## Maximum shift of a host atom and density of states near the Fermi level of point defects in crystals that contain aluminium

For 9 point defects in crystals that contain aluminium, we calculated maximum shift of a host atom and density of states near the Fermi level with PBEsol in VASP 6.6.1. The results are in the table.

```
crystal,crystal structure,defect,max. shift of a host atom (Å),DOS within 0.4 eV of the Fermi level (states/eV per atom)
CaAlAs,P3m1,"Al vacancy, cell of 26 atoms",0.69,0.18
Al2Co,CdI2 type,"Al-on-Co antisite, cell of 27 atoms",0.17,0.64
Al4Ni3Pt,P4/mmm,"Pt-on-Al antisite (13-fold site), cell of 32 atoms",0.16,0.45
Li2AlAg,F-43m,"Ag-on-Al antisite, cell of 32 atoms",0.11,0.32
TaNbAl12Mo2,Pmmm,"Al vacancy (site 2 of 6), cell of 31 atoms",0.10,0.34
AlPt,P2_13,"Pt vacancy, cell of 31 atoms",0.10,0.25
V2AlC,P6_3/mmc,"Al-on-V antisite, cell of 32 atoms",0.05,0.51
Al7Cu,C2/m,"Cu-on-Al antisite (site 2 of 4), cell of 24 atoms",0.05,0.40
Al4NiRhRu2,Pmm2,"Ni-on-Al antisite (next to 6 Al, 2 Rh and 6 Ru), cell of 32 atoms",0.04,0.38
```

The density of states near the Fermi level and the maximum shift of a host atom show no clear relation in this table. Across the table, the maximum shift of a host atom ranges from 0.04 Å for the Ni-on-Al antisite in Al4NiRhRu2 to 0.69 Å for the Al vacancy in CaAlAs.